This table holds calculated change in volume per atom, maximum gap near the Fermi level and distance to the site's neighbours for 10 point defects in crystals that contain carbon. The method is LDA, the program VASP.

| crystal | crystal structure | defect | change in volume (%) | max. gap near the Fermi level (eV) | mean distance to neighbours (Å) |
|---|---|---|---|---|---|
| LiAlC2O6 | R-3 | N-doped, cell of 40 atoms | 0.7 | 3.10 | 1.300 |
| Si2CO6 | C2 | 4.17% N | 0.6 | 4.92 | 1.393 |
| C | I4/mmm | P-doped, cell of 32 atoms | 4.1 | 1.85 | 1.712 |
| GeC7 | P-43m | Si-doped, cell of 64 atoms | -0.5 | 2.40 | 1.753 |
| Si4SnC5 | P3m1 | N-doped, cell of 40 atoms | -0.5 | 0.21 | 1.946 |
| HfSiC2 | R3m | N-doped, cell of 28 atoms | -0.7 | 1.24 | 2.017 |
| SiC | R3m | 4.17% In | 2.0 | 1.21 | 2.126 |
| TiGeC2 | P6_3mc | In-doped, cell of 32 atoms | 2.0 | 0.65 | 2.170 |
| TiSi3C4 | P3m1 | P-doped, cell of 32 atoms | 3.4 | 0.98 | 2.247 |
| Al2CS | R3m | P-doped, −2% biaxial strain in the (0001) plane, cell of 28 atoms | 1.0 | 0.67 | 2.290 |

At 4.92 eV, the maximum gap near the Fermi level of Si2CO6 with 4.17% N is the largest in the table. At 0.21 eV, that of N-doped Si4SnC5 is the smallest. Crystals with a larger maximum gap near the Fermi level mostly have a smaller distance to the site's neighbours. Compare P-doped TiSi3C4 with N-doped Si4SnC5: maximum gap near the Fermi level 0.98 eV against 0.21 eV, distance to the site's neighbours 2.247 Å against 1.946 Å. The maximum gap near the Fermi level of P-doped TiSi3C4 is larger, and still its distance to the site's neighbours is larger.